Calculated values of formation energy and density for 12 crystals of space group Cm that contain selenium follow. Method: PET-MAD-S 1.6, program: UPET 0.3.1. The column of mean atomic mass was taken from the formulas, not computed.

```
crystal	formation energy (eV/atom)	mean atomic mass (u)	density (g/cm³)
Ir3Te5Se	-0.3550	144	10.1
Cd4Se3S	-0.7770	90	5.3
Zn4Se3S	-0.8981	66	5.0
ZnAu2SnSe3S	-0.3007	106	7.0
ZnCd4Hg3Se8	-0.5813	109	6.4
ZnCdSe2	-0.7993	84	5.4
Mg3Cd4Te6Se	-0.8282	98	4.8
Zn4HgSe2S3	-0.7823	72	5.4
Cd3Se2S	-0.7818	88	5.3
Mg3Zn2CdSe3S3	-1.1959	54	3.8
MgZn3SeS3	-1.1212	49	3.9
Sc2Sn2Te4Se	-0.9320	102	5.5
```

The density and the mean atomic mass tend to increase together across the table. The trend breaks for Zn4HgSe2S3 and Mg3Cd4Te6Se. Although the density of Zn4HgSe2S3 is higher, at 5.4 g/cm³ against 4.8 g/cm³, its mean atomic mass of 72 u is lower than the 98 u of Mg3Cd4Te6Se. The lower density of Mg3Cd4Te6Se comes from the room its atoms take up. Its volume per atom is 33.527 Å³, compared with 22.006 Å³ for Zn4HgSe2S3, and this more than offsets the heavier atoms. The density is highest for Ir3Te5Se at 10.1 g/cm³ and lowest for Mg3Zn2CdSe3S3 at 3.8 g/cm³. Averaged over the 3 crystals that contain magnesium, the density is 4.2 g/cm³. The remaining entries average 6.2 g/cm³.